Let us work through a set of 9 crystals of two elements. Their Fermi velocity and density of states near the Fermi level were calculated with Elk at the PBEsol+SOC level and are listed below. A relaxation with PBEsol provided the crystal structures for these calculations. The mean atomic mass needs no calculation of the electronic structure. The formula is enough to give it.

| crystal | structure | mean atomic mass (u) | mean Fermi velocity (×10⁵ m/s) | DOS within 0.2 eV of the Fermi level (states/eV per atom) |
|---|---|---|---|---|
| ScAg | CsCl type | 76.41 | 4.4 | 0.8 |
| NiSi2 | fluorite | 38.29 | 6.5 | 0.3 |
| InSe | rock salt | 96.90 | 8.7 | 0.5 |
| CrN | rock salt | 33.00 | 2.4 | 1.2 |
| Cu3Au | Cu3Au type | 96.90 | 8.1 | 0.3 |
| LaSe | rock salt | 108.94 | 6.7 | 0.6 |
| BAs | NiAs type | 42.87 | 11.3 | 0.3 |
| ScNi | CsCl type | 51.82 | 5.8 | 0.7 |
| GaCo | CsCl type | 64.33 | 2.5 | 0.7 |

Here the two properties run against each other: where the Fermi velocity is higher, the density of states near the Fermi level is usually lower. An exception appears with InSe and NiSi2. Although InSe has the higher Fermi velocity (8.7 ×10⁵ m/s against 6.5 ×10⁵ m/s), its density of states near the Fermi level of 0.5 states/eV per atom is higher than the 0.3 states/eV per atom of NiSi2. The mean Fermi velocity is 4.2 ×10⁵ m/s for the 3 crystals that belong to the CsCl type and 7.3 ×10⁵ m/s for those that do not. Reading down the Fermi velocity column, BAs has the highest value at 11.3 ×10⁵ m/s, and CrN has the lowest at 2.4 ×10⁵ m/s.